The rows hold 10 crystals that contain germanium. Their minimum direct gaps are calculated values, obtained with GLLB-SC in GPAW. All crystal structures had been relaxed with r2SCAN before these calculations. Mean atomic mass comes from the formula alone, not from the calculations.

| crystal | mean atomic mass (u) | minimum direct gap (eV) |
|---|---|---|
| SiGe3 (C2/m) | 61.49 | 0.81 |
| Ge2SnS3 (Cm) | 60.02 | 0.73 |
| Ba2GeO4 (I4/mmm) | 58.76 | 5.06 |
| HfGe2N4 (R3m) | 54.25 | 2.10 |
| CdGe2SnN4 (Cm) | 54.05 | 1.34 |
| HfTi2GeO8 (P2) | 39.57 | 5.03 |
| GeO2 (Fd-3m) | 34.88 | 5.58 |
| Zr2SiGeO8 (Cm) | 34.26 | 6.35 |
| Si5Ge7N16 (P1) | 31.18 | 5.22 |
| Si2GeN4 (P2_1/m) | 26.40 | 5.92 |

Where the minimum direct gap is larger, the mean atomic mass is mostly lower. Ba2GeO4 and CdGe2SnN4 go against this. Ba2GeO4 has the larger minimum direct gap (5.06 eV against 1.34 eV) but the higher mean atomic mass (58.76 u against 54.05 u).